Table of densities of states near the Fermi level for crystals of three elements

For 17 crystals of three elements, the table gives the densities of states near the Fermi level. The values come from calculations with PW91, carried out in SIESTA. The crystal structures had been relaxed beforehand with a different method, PBEsol. Unlike the other columns, the mean atomic mass requires no calculation beyond the formula.

```
crystal             mean atomic mass (u)  DOS within 0.2 eV of the Fermi level (states/eV per atom)
BaZrTe3 (P6_3/mmc)                122.27                                                       0.41
Ga4BiAs3 (Pmm2)                    89.08                                                       0.01
SrSnP (P4/nmm)                     79.10                                                       0.26
Mn2Ni5Pt (Cmmm)                    74.80                                                       0.90
NbCo4Mo (F-43m)                    70.76                                                       1.80
HfTiSi2 (Pmc2_1)                   70.63                                                       0.27
HfTaO4 (P4/mmm)                    70.57                                                       0.72
Hf2SiC3 (Cm)                       70.18                                                       0.34
Zr3Hf2N5 (R-3m)                    70.07                                                       0.34
Fe2CoRh (P4/mmm)                   68.38                                                       0.76
CoIr2Si6 (I4/mmm)                  67.99                                                       0.35
HfNb3N4 (R-3m)                     64.15                                                       0.43
TiGaNi (P-62m)                     58.76                                                       0.60
Ni2SiGe (Pmn2_1)                   54.53                                                       0.29
Zr2SiC3 (Cm)                       41.09                                                       0.41
NaScAl4 (Pm)                       29.31                                                       0.49
Al2CuB6 (C2/m)                     20.26                                                       0.18
```

Among these crystals, NbCo4Mo reaches the highest density of states near the Fermi level. The crystal with the lowest density of states near the Fermi level is Ga4BiAs3. Within this set, knowing the mean atomic mass of a crystal says little about its density of states near the Fermi level.

For the 3 crystals that contain cobalt, the mean density of states near the Fermi level is 0.97 states/eV per atom. It is 0.40 states/eV per atom for all other crystals. Similar mean atomic masses need not mean similar densities of states near the Fermi level. For NbCo4Mo and Zr3Hf2N5 the mean atomic mass is 70.76 u and 70.07 u, while the density of states near the Fermi level is 1.80 states/eV per atom and 0.34 states/eV per atom.